The table below lists the elastic constant C13 and density of 7 crystals of two elements, all calculated with PET-OMAD-S in UPET 0.3.1.

```
crystal,structure,C13 (GPa),density (g/cm³)
Na2Tl,P6/mmm,5.7,5.1
Ba2Hg,I4/mmm,8.9,6.2
GeO2,P4_12_12,10.7,3.9
BeTe,wurtzite,22.1,5.1
Mg3In2,R-3m,28.0,4.4
Si2Ge,P-3m1,41.1,3.4
In3Os,P4_2/mnm,78.0,10.0
```

Of the crystals in the table, In3Os has the highest density, 10.0 g/cm³, and Si2Ge the lowest, 3.4 g/cm³. For this set, the density and the elastic constant C13 appear to be unrelated.